## Values of minimum direct gaps for crystals of space group Imm2

This table contains calculated minimum direct gaps for 13 crystals of space group Imm2. Method: MS2. Code: VASP 6.6.1. All calculations use structures previously relaxed with PBEsol. Mean atomic masses are derived from the formulas, not from the calculations.

| crystal | mean atomic mass (u) | minimum direct gap (eV) |
|---|---|---|
| SiGeO4 | 27 | 4.6 |
| BaSrZr2O6 | 50 | 3.9 |
| SnSiO4 | 35 | 3.1 |
| AlGaInP3 | 51 | 1.9 |
| AlGa4AsP4 | 50 | 1.8 |
| MgZn2O3 | 34 | 1.5 |
| Al3In2As5 | 69 | 1.4 |
| Si3Ge2 | 46 | 1.1 |
| Si3Ge | 39 | 1.1 |
| AlGaInAs3 | 73 | 0.9 |
| Si3Sn | 51 | 0.7 |
| Si3Ge2Sn | 58 | 0.6 |
| AlGaInSb3 | 96 | 0.6 |

Down the group, the minimum direct gap decreases at each step: AlGaInP3 1.9 eV, AlGaInAs3 0.9 eV, AlGaInSb3 0.6 eV. The table shows a broad inverse relation between minimum direct gap and mean atomic mass: a larger minimum direct gap usually accompanies a lower mean atomic mass. Counter to this, AlGaInP3 combines a larger minimum direct gap than Si3Ge (1.9 eV against 1.1 eV) with a higher mean atomic mass (51 u against 39 u). Crystals that contain oxygen (4 in the table) average 3.3 eV in minimum direct gap, against 1.1 eV for the others.